Calculations with PBE in VASP 6.6.1 supply the defect formation energy, density of states near the Fermi level and maximum shift of a host atom of 9 point defects in crystals that contain molybdenum, and the table collects the results.

```
crystal,crystal structure,defect,defect formation energy (eV),DOS within 0.4 eV of the Fermi level (states/eV per atom),max. shift of a host atom (Å)
Al5CuWMo,P4/mmm,"Al-on-W antisite, cell of 32 atoms",1.5,0.333,0.1
NbWMoSi6,I4mm,"Nb vacancy, cell of 35 atoms",4.4,0.281,0.1
MoC,WC type,"C interstitial, cell of 37 atoms",3.6,0.218,0.1
WMo7N8,Cm,"Mo vacancy (site 4 of 5), cell of 31 atoms",0.8,0.430,0.1
TaWMoP3,P3m1,"Ta interstitial, cell of 25 atoms",6.7,0.464,2.6
MoSi2,Fmmm,"Mo vacancy, +0.75% biaxial strain in the (110) plane, cell of 26 atoms",2.3,0.152,0.0
Ni2RuMo3Si3,P3m1,"Ru-on-Ni antisite (next to 5 Mo and 3 Si), cell of 36 atoms",0.3,0.458,0.2
TiMoC,P3m1,"Mo interstitial, cell of 28 atoms",5.7,0.470,0.3
ZrMoN2,P-6m2,"C interstitial, cell of 33 atoms",1.5,0.429,0.8
```

A general trend links the two properties, in that a larger maximum shift of a host atom usually comes with a higher density of states near the Fermi level. Compare the C interstitial in ZrMoN2 with the Ru-on-Ni antisite in Ni2RuMo3Si3: the C interstitial in ZrMoN2 has the larger maximum shift of a host atom, 0.8 Å against 0.2 Å, while its density of states near the Fermi level of 0.429 states/eV per atom is lower than the 0.458 states/eV per atom of the Ru-on-Ni antisite in Ni2RuMo3Si3. The Mo interstitial in TiMoC stands out with a density of states near the Fermi level of 0.470 states/eV per atom, the highest in the table, while the density of states near the Fermi level of the Mo vacancy in MoSi2, at 0.152 states/eV per atom, is the lowest.